Here are the minimum direct gap, electron affinity and ionisation energy for 13 films with (11-20) faces that contain oxygen. All values were calculated with HSE06@PBE, using GPAW. These values were computed on structures that had already been relaxed with PBEsol.

\begin{tabular}{lrrrrr}
\hline
crystal & crystal structure & film & minimum direct gap (eV) & electron affinity (eV) & ionisation energy (eV) \\
\hline
Zn3CdO4(11-20) & P3m1 & 6.6 Å & 2.7 & 4.7 & 7.335 \\
LiBiO3(11-20) & R-3c & 10.8 Å & 1.2 & 7.5 & 8.710 \\
Al2O3(11-20) & R3m & 4.5 Å & 4.9 & 3.1 & 7.751 \\
CaSb2O6(11-20) & P-31m & 5.3 Å & 3.6 & 5.1 & 8.645 \\
SrMoSnO6(11-20) & P312 & 5.3 Å & 3.5 & 4.9 & 8.336 \\
Mg5Zn5Se6O4(11-20) & – & 10 Å, O at the surface & 2.8 & 3.3 & 6.110 \\
AlGaO3(11-20) & R3c & 7.3 Å & 4.0 & 4.4 & 8.376 \\
Zn2Cd2S3O(11-20) & – & 8 Å, O at the surface & 3.0 & 3.8 & 6.760 \\
La2O3(11-20) & P-3m1 & 7.8 Å & 4.2 & 1.0 & 5.060 \\
AlInO3(11-20) & R3m & 9.7 Å & 3.0 & 4.0 & 6.953 \\
MgBeO2(11-20) & P3m1 & 10.5 Å & 5.1 & 1.6 & 6.581 \\
BeO(11-20) & wurtzite & 6.7 Å & 7.5 & 1.1 & 8.563 \\
Y2SO2(11-20) & P-3m1 & 3.8 Å & 4.0 & 1.9 & 5.717 \\
\hline
\end{tabular}

On the whole, the minimum direct gap tends to be smaller where the electron affinity is larger. CaSb2O6(11-20) and Mg5Zn5Se6O4(11-20) go against this. The electron affinity of CaSb2O6(11-20) is larger (5.1 eV against 3.3 eV), but its minimum direct gap is larger than that of Mg5Zn5Se6O4(11-20) (3.6 eV against 2.8 eV).